**Computed minimum direct gap and effective electron mass across crystals that contain phosphorus**

The table lists minimum direct gap and effective electron mass for 8 crystals that contain phosphorus. All values were obtained from PBEsol+D3(BJ) calculations in Quantum ESPRESSO. The structures used here come from relaxations with PBEsol.

| crystal | structure | minimum direct gap (eV) | electron mass (mₑ) |
|---|---|---|---|
| Al6As5P | P3m1 | 1.92 | 0.317 |
| AlBSbP | P3m1 | 1.12 | 0.261 |
| Ga6As5P | P3m1 | 0.58 | 0.039 |
| AlGaInP3 | P3m1 | 1.07 | 0.125 |
| CaBe2P2 | P-3m1 | 1.35 | 0.422 |
| Al2GaIn3P6 | P3m1 | 0.81 | 0.130 |
| CaCd2P2 | P-3m1 | 0.85 | 0.107 |
| CaZn2P2 | P-3m1 | 1.01 | 0.325 |

The data show a tendency for minimum direct gap to be larger where effective electron mass is larger. Compared with AlBSbP, CaZn2P2 has a larger effective electron mass (0.325 mₑ versus 0.261 mₑ) and yet a smaller minimum direct gap (1.01 eV versus 1.12 eV). Among the 3 crystals that contain gallium, the mean effective electron mass is 0.098 mₑ. For all others it is 0.286 mₑ. Among all entries, CaBe2P2 has the largest effective electron mass at 0.422 mₑ, while Ga6As5P has the smallest at 0.039 mₑ.